For 12 films that contain aluminium I calculated the electron affinity, ionisation energy and minimum direct gap with LDA, using VASP 6.6.1. The results are in the table. Before these runs, the structures had already been relaxed with PBEsol.

```
crystal           crystal structure    film  electron affinity (eV)  ionisation energy (eV)  minimum direct gap (eV)
AlGaPN(11-20)                  P3m1   7.0 Å                   4.504                    5.53                      1.0
Al2In3As5(100)                 Imm2   8.4 Å                   4.229                    5.32                      1.1
Al2AsP(11-20)                   R3m  13.8 Å                   4.832                    5.65                      1.2
AlGa2In2P5(010)                Imm2   7.9 Å                   4.418                    5.45                      1.4
AlIn2P3(100)                  I-4m2   8.1 Å                   4.353                    5.52                      1.5
AlGaSbAs(11-20)                P3m1   4.2 Å                   4.064                    5.61                      1.6
AlIn2AsP2(11-20)               P3m1   4.1 Å                   3.930                    5.68                      1.9
GaAlN2(11-20)                  P3m1   7.9 Å                   3.885                    6.01                      2.1
AlGaO3(11-20)                   R-3   9.8 Å                   5.114                    7.40                      2.3
AlN(10-10)                 wurtzite  16.2 Å                   3.179                    5.95                      2.9
Al2O3(0001)                    R-3c   4.3 Å                   2.519                    5.89                      3.4
TaAlO4(100)                    C2/m  17.4 Å                   4.298                    7.94                      3.8
```

There was a general tendency for a higher ionisation energy to go with a larger minimum direct gap. AlGaPN(11-20) and AlGa2In2P5(010) did not fit this. The ionisation energy of AlGaPN(11-20) was higher (5.53 eV against 5.45 eV), but its minimum direct gap was smaller, 1.0 eV against 1.4 eV. Another exception was Al2AsP(11-20). Its ionisation energy of 5.65 eV was higher than the 5.52 eV of AlIn2P3(100), but its minimum direct gap, 1.2 eV, was smaller than the 1.5 eV of AlIn2P3(100). I split the table into the 3 crystals that contain oxygen and the remainder. The mean minimum direct gap was 3.2 eV for the first group and 1.6 eV for the second.